## Ionisation energy, band gap and electron affinity of films that contain germanium

For 14 films that contain germanium, the ionisation energy, band gap and electron affinity were obtained from PBEsol calculations in VASP and are collected in the following table. The atomic positions and cell parameters had been optimized with PBE before these calculations were performed.

| crystal | crystal structure | film | ionisation energy (eV) | band gap (eV) | electron affinity (eV) |
|---|---|---|---|---|---|
| GeSn(110) | zinc blende | 4.4 Å, H-capped | 4.923 | 1.39 | 3.5 |
| Li4SiGeS6(010) | Cm | 17.7 Å | 5.943 | 2.31 | 3.6 |
| SiGe3Sn2(010) | Cm | 8.5 Å, H-capped | 4.593 | 0.91 | 3.7 |
| Si4Ge(100) | C2/m | 16.9 Å, H-capped | 4.633 | 0.80 | 3.8 |
| GeSnTeS(010) | Cm | 4.2 Å | 4.899 | 1.04 | 3.9 |
| Si7Ge(010) | Cmm2 | 4.7 Å, H-capped | 5.066 | 0.98 | 4.1 |
| Ge5S4O6(0001) | – | 10 Å, S at the surface | 5.459 | 1.11 | 4.4 |
| SnGeSiC(11-20) | R3m | 7.5 Å | 4.530 | 0.16 | 4.4 |
| ZnGeP2(110) | I-42d | 3.9 Å | 5.734 | 1.29 | 4.4 |
| ZnGeN2(010) | Pna2_1 | 9.7 Å | 6.035 | 1.50 | 4.5 |
| SiGeO4(010) | P2_12_12 | 7.0 Å | 7.263 | 2.60 | 4.7 |
| GeSe2(110) | I-42d | 12.9 Å | 6.133 | 1.43 | 4.7 |
| GeO2(0001) | – | 10 Å, O at the surface | 8.286 | 3.23 | 5.1 |
| GeSnO4(010) | Cmmm | 10.0 Å | 7.227 | 0.81 | 6.4 |

A higher ionisation energy is generally accompanied by a larger electron affinity, although the trend is not strict. This tendency does not hold for Li4SiGeS6(010) and SnGeSiC(11-20). Although Li4SiGeS6(010) has the higher ionisation energy of the two (5.943 eV against 4.530 eV), its electron affinity, 3.6 eV, is smaller than that of SnGeSiC(11-20), 4.4 eV.